## Crystals that contain tungsten: density of states near the Fermi level, density and volume per atom

What follows are the calculated density of states near the Fermi level, density and volume per atom of 19 crystals that contain tungsten. The method was PBE, and the program was CP2K. Unlike the other columns, the mean atomic mass is not a calculated value. It is read off the formula.

```
crystal    structure  mean atomic mass (u)  DOS within 0.2 eV of the Fermi level (states/eV per atom)  density (g/cm³)  volume per atom (Å³)
ZrW             Cmmm                   138                                                      1.232           12.261                18.627
TiAl2Ru2W       Imm2                    81                                                      1.218            9.003                14.995
Hf2V2WMo        C2/m                   123                                                      1.156           11.831                17.279
Ti2Al4W3        C222                    84                                                      0.776            8.749                15.925
Al4Pt2W3        C222                   117                                                      0.724           12.545                15.437
TaWC2           Pmm2                    97                                                      0.615           14.743                10.948
WMo2          I4/mmm                   125                                                      0.571           13.050                15.937
Ta2WMo2         I4mm                   148                                                      0.520           14.755                16.603
NbW7           P-4m2                   172                                                      0.462           17.338                16.518
WB2           P6/mmm                    68                                                      0.454           12.946                 8.785
VWCN             R3m                    65                                                      0.440           10.955                 9.883
Hf2PtWSi4         Pm                   106                                                      0.366           10.766                16.353
WMoN2       P6_3/mmc                    77                                                      0.361           12.629                10.118
ZrWN2          P-3m1                    76                                                      0.298           11.232                11.202
Al3WN4          P2/m                    40                                                      0.261            7.258                 9.174
NbWSi4        P4/mmm                    65                                                      0.241            7.593                14.181
WMoO6         P4/mmm                    47                                                      0.123            5.603                13.922
W2MoSi5Ge         Cm                    75                                                      0.113            8.963                13.930
WMoSi4        P4/mmm                    65                                                      0.090            7.982                13.595
```

In most cases, the crystals with the higher mean atomic mass also show the higher density. The tendency does not hold for Hf2PtWSi4 and WB2. Of the two, Hf2PtWSi4 has the higher mean atomic mass, at 106 u compared with 68 u. But its density of 10.766 g/cm³ is lower than the 12.946 g/cm³ of WB2. One might expect Hf2PtWSi4 to be denser, since its atoms weigh more. It is not. Its atoms occupy 16.353 Å³ each, compared with 8.785 Å³ in WB2. That larger volume is the whole explanation.